**Calculated effective hole mass, effective electron mass and minimum direct gap for single layers that contain iodine**

For 9 single layers that contain iodine we calculated the effective hole mass, effective electron mass and minimum direct gap with PBE in GPAW 26.7.0, and the table collects the results.

| crystal | hole mass (mₑ) | electron mass (mₑ) | minimum direct gap (eV) |
|---|---|---|---|
| LaLuGeI2 | 0.46 | 0.3 | 0.579 |
| Cd2PI | 0.13 | 0.1 | 0.583 |
| InI | 0.29 | 0.2 | 2.136 |
| AsI3 | 1.39 | 0.5 | 2.319 |
| SbI3 | 1.72 | 0.5 | 2.361 |
| SnI2 | 1.02 | 0.3 | 2.432 |
| GeI2 | 0.89 | 0.2 | 2.550 |
| PbI2 | 1.31 | 0.3 | 2.840 |
| LuBiI6 | 1.81 | 2.0 | 3.030 |

As a rough pattern, crystals with a larger effective hole mass also tend to have a larger minimum direct gap, though not every pair follows it. One pair that breaks the pattern is AsI3 and GeI2. The effective hole mass of AsI3 is 1.39 mₑ and that of GeI2 is 0.89 mₑ, yet the minimum direct gap of AsI3, 2.319 eV, is smaller than the 2.550 eV of GeI2. Comparing SbI3 with PbI2 likewise goes against the trend. With 1.72 mₑ, SbI3 has a larger effective hole mass than PbI2 at 1.31 mₑ, but SbI3 ends up with a minimum direct gap of 2.361 eV, which is smaller than the 2.840 eV we get for PbI2.